## Films that contain chlorine and their ionisation energy, band gap, surface energy and mean nearest-neighbour distance

For 16 films that contain chlorine I have computed the ionisation energy, band gap, surface energy and mean nearest-neighbour distance with PBEsol, using GPAW. The results are collected in the table below.

| crystal | crystal structure | film | ionisation energy (eV) | band gap (eV) | surface energy (J/m²) | mean nearest-neighbour distance (Å) |
|---|---|---|---|---|---|---|
| CsCl(110) | CsCl type | 17.2 Å | 5.4 | 4.51 | 0.2 | 3.492 |
| Rb2K3Cl5(010) | C2/m | 5.3 Å | 5.6 | 4.30 | 0.2 | 3.155 |
| KCl(001) | rock salt | 6.2 Å | 6.3 | 5.02 | 0.1 | 3.083 |
| SrCl2(111) | fluorite | 4.0 Å | 7.2 | 5.07 | 0.2 | 3.020 |
| BaCl2(001) | Pnma | 4.7 Å | 7.8 | 5.67 | 0.2 | 3.011 |
| K4NaCl5(001) | I4/m | 9.2 Å | 6.3 | 4.98 | 0.1 | 2.956 |
| PbCl2(110) | fluorite | 7.3 Å | 6.4 | 3.00 | 0.2 | 2.909 |
| NaCl(110) | rock salt | 7.9 Å | 6.3 | 4.38 | 0.3 | 2.705 |
| NaLiCl2(110) | P4/mmm | 13.4 Å | 6.7 | 5.34 | 0.1 | 2.598 |
| LiAgCl2(110) | P4/mmm | 13.3 Å | 4.8 | 1.13 | 0.2 | 2.598 |
| RbGeCl3(100) | P2_1/m | 16.4 Å | 5.8 | 3.66 | 0.1 | 2.519 |
| LiInAsCl(11-20) | R3m | 8.4 Å | 5.2 | 1.57 | 0.4 | 2.456 |
| Ga2AsCl(100) | Pmn2_1 | 4.0 Å | 5.3 | 1.17 | 0.3 | 2.422 |
| Li4PCl(11-20) | R-3m | 10.5 Å | 4.0 | 1.20 | 0.4 | 2.400 |
| CuCl(11-20) | wurtzite | 7.5 Å | 5.3 | 1.35 | 0.1 | 2.235 |
| ZnCl2(100) | Pna2_1 | 12.8 Å | 7.1 | 3.19 | 0.3 | 2.211 |

Looking down the table, I see that the crystals with a higher ionisation energy mostly show a larger band gap too. Consider PbCl2(110) and CsCl(110). The ionisation energy is 6.4 eV for PbCl2(110) and 5.4 eV for CsCl(110), so PbCl2(110) has the higher ionisation energy. Its band gap, however, is smaller: 3.00 eV, as against 4.51 eV. No crystal in the table exceeds BaCl2(001) in band gap (5.67 eV), and none falls below LiAgCl2(110) (1.13 eV).